Computed values of mean nearest-neighbour distances for crystals of space group P6_222

The table below contains 13 crystals of space group P6_222, together with their mean nearest-neighbour distances as calculated in VASP with PBE. The mean atomic mass is not a result of the calculations, but follows directly from the formula.

| crystal | mean atomic mass (u) | mean nearest-neighbour distance (Å) |
|---|---|---|
| MoPb2 | 170 | 2.99 |
| WSn2 | 140 | 2.92 |
| MoSn2 | 111 | 2.92 |
| ZnTe | 96 | 2.72 |
| TaGe2 | 109 | 2.68 |
| SnSe2 | 92 | 2.59 |
| VSi2 | 36 | 2.49 |
| CrSi2 | 36 | 2.47 |
| SnS2 | 61 | 2.44 |
| GeSe2 | 77 | 2.43 |
| GeS2 | 46 | 2.27 |
| GeO2 | 35 | 1.75 |
| CO2 | 15 | 1.40 |

The table shows a tendency for the mean atomic mass to be higher in crystals whose mean nearest-neighbour distance is larger. The tendency does not hold for every pair. For VSi2, the mean nearest-neighbour distance is larger than for GeSe2 (2.49 Å and 2.43 Å), but the mean atomic mass is lower (36 u and 77 u). The mean nearest-neighbour distance is largest for MoPb2, at 2.99 Å, and smallest for CO2, at 1.40 Å.